Table contents: volume per atom and density of 8 crystals that contain palladium, from r2SCAN calculations performed with VASP 6.6.1. Unlike the other columns, the mean atomic mass follows from the chemical formula rather than from calculation.

| crystal | volume per atom (Å³) | density (g/cm³) | mean atomic mass (u) |
|---|---|---|---|
| HgPdPtTe3 (C2/m) | 25.31 | 9.7 | 147.5 |
| BaPd2 (cubic Laves) | 21.48 | 9.0 | 116.7 |
| SrCaPd8Sn4 (I422) | 20.00 | 8.6 | 103.8 |
| Pd3As (I-4) | 15.36 | 10.7 | 98.5 |
| Cu3Pd3Sn2 (R-3m) | 15.07 | 10.3 | 93.4 |
| Ni2PdPtGe4 (Pm) | 14.90 | 9.9 | 88.7 |
| PdRu (P-3m1) | 14.29 | 12.1 | 103.7 |
| CoNi4PdSi12 (Cmmm) | 13.33 | 5.1 | 41.0 |

The largest volume per atom is found for HgPdPtTe3, the smallest volume per atom for CoNi4PdSi12. In most cases the mean atomic mass is higher where the volume per atom is larger. For Cu3Pd3Sn2 and PdRu the trend does not hold: Cu3Pd3Sn2 has the larger volume per atom (15.07 Å³, 14.29 Å³ for PdRu), and its mean atomic mass of 93.4 u is lower than the 103.7 u of PdRu.